**A table of density of states near the Fermi level, Fermi velocity and minimum optical phonon frequency for crystals of space group I4/mmm**

In the following table, 8 crystals of space group I4/mmm are compared by their density of states near the Fermi level, Fermi velocity and minimum optical phonon frequency, each value calculated with PBE in Quantum ESPRESSO.

| crystal | DOS within 0.2 eV of the Fermi level (states/eV per atom) | mean Fermi velocity (×10⁵ m/s) | min. optical phonon at Γ (cm⁻¹) |
|---|---|---|---|
| TiMo2 | 0.807 | 4.73 | 217.1 |
| TiAl3 | 0.443 | 4.57 | 194.7 |
| FeNi2 | 0.828 | 3.65 | 174.0 |
| SrSi2 | 0.429 | 5.17 | 154.9 |
| SrP2 | 0.580 | 6.05 | 134.0 |
| LiHf2 | 0.564 | 3.95 | 126.3 |
| Ag3Pd | 0.293 | 9.97 | 115.1 |
| Hf2Au | 0.363 | 4.85 | 82.2 |

Where the minimum optical phonon frequency is higher, the density of states near the Fermi level is mostly higher too. Against this trend, TiAl3 has a higher minimum optical phonon frequency than SrP2 (194.7 cm⁻¹ and 134.0 cm⁻¹), but a density of states near the Fermi level that is lower, 0.443 states/eV per atom as opposed to 0.580 states/eV per atom. In the comparison of SrSi2 with LiHf2, the tendency is broken once more. Here SrSi2 has the higher minimum optical phonon frequency of the two, at 154.9 cm⁻¹ against 126.3 cm⁻¹, whereas its density of states near the Fermi level of 0.429 states/eV per atom is lower than the 0.564 states/eV per atom of LiHf2. Of all the entries, TiMo2 reaches the highest minimum optical phonon frequency and Hf2Au the lowest minimum optical phonon frequency, at 217.1 cm⁻¹ and 82.2 cm⁻¹ respectively.